The table holds maximum atomic spin moment and work function for 17 films that contain iron. The values come from PBE calculations run in GPAW.

```
crystal         crystal structure                     film  max. spin moment of an atom (μB)  work function (eV)
FeCl2(100)                 rutile                   14.8 Å                              3.44                 5.8
Fe2Au7(111)                     –   9 Å, Fe at the surface                              3.12                 5.0
MnFe2Co(110)                 P4mm                    8.0 Å                              3.02                 4.7
FePd(11-20)                  R-3m                    5.4 Å                              2.99                 4.4
Fe2Ni(0001)                 P-3m1                   12.3 Å                              2.98                 4.0
FeRh2(001)                      –  12 Å, Fe at the surface                              2.94                 4.3
FeCoNi2(110)                 Pmm2                    8.1 Å                              2.85                 5.0
ZnFeCo2(110)               P4/mmm                    4.0 Å                              2.80                 4.5
FeCo(010)                  P2_1/m                   12.0 Å                              2.78                 4.8
Fe3Ni5Ru2(110)                  –   9 Å, Ru at the surface                              2.72                 4.8
FeCoB(010)                   Pbcm                    5.0 Å                              2.61                 3.8
FeNi2(111)                      –  12 Å, Fe at the surface                              2.56                 5.1
Fe3Pt2Os3(111)                  –   9 Å, Os at the surface                              2.46                 5.4
AlFe3(110)                  Fm-3m                    4.1 Å                              2.43                 4.7
FeGe(001)                   P2_13                    4.7 Å                              2.16                 4.4
Fe2Sb3As(010)                   –  13 Å, As at the surface                              1.42                 4.6
AlFe2W(110)               Heusler                    8.3 Å                              1.25                 4.9
```

No clear link between work function and maximum atomic spin moment appears here. Maximum atomic spin moment ranges from 1.25 μB for AlFe2W(110) to 3.44 μB for FeCl2(100).